Using SIESTA at the WC level, we calculated the band gap and mean nearest-neighbour distance of 9 crystals with the zinc-blende structure. The table summarizes the results. Mean atomic masses follow from the composition and are not outputs of the calculations.

| crystal | mean atomic mass (u) | band gap (eV) | mean nearest-neighbour distance (Å) |
|---|---|---|---|
| BeO | 13 | 6.74 | 1.6512 |
| ScN | 29 | 2.37 | 2.1002 |
| GaN | 42 | 1.72 | 1.9562 |
| SiGe | 50 | 0.57 | 2.4180 |
| MgSe | 52 | 2.58 | 2.5893 |
| MgTe | 76 | 2.43 | 2.8053 |
| HgS | 116 | 0.00 | 2.5658 |
| AgI | 117 | 1.43 | 2.7942 |
| TaAs | 128 | 0.00 | 2.4838 |

With 2.8053 Å, MgTe shows the largest mean nearest-neighbour distance. BeO shows the smallest, with 1.6512 Å. In most cases, the mean atomic mass is higher where the mean nearest-neighbour distance is larger. MgTe departs from this trend: its mean nearest-neighbour distance of 2.8053 Å exceeds the 2.4838 Å of TaAs, yet its mean atomic mass of 76 u is lower than the 128 u of TaAs. With similar mean nearest-neighbour distances of 2.5893 Å and 2.5658 Å, MgSe and HgS still differ markedly in mean atomic mass: 52 u against 116 u.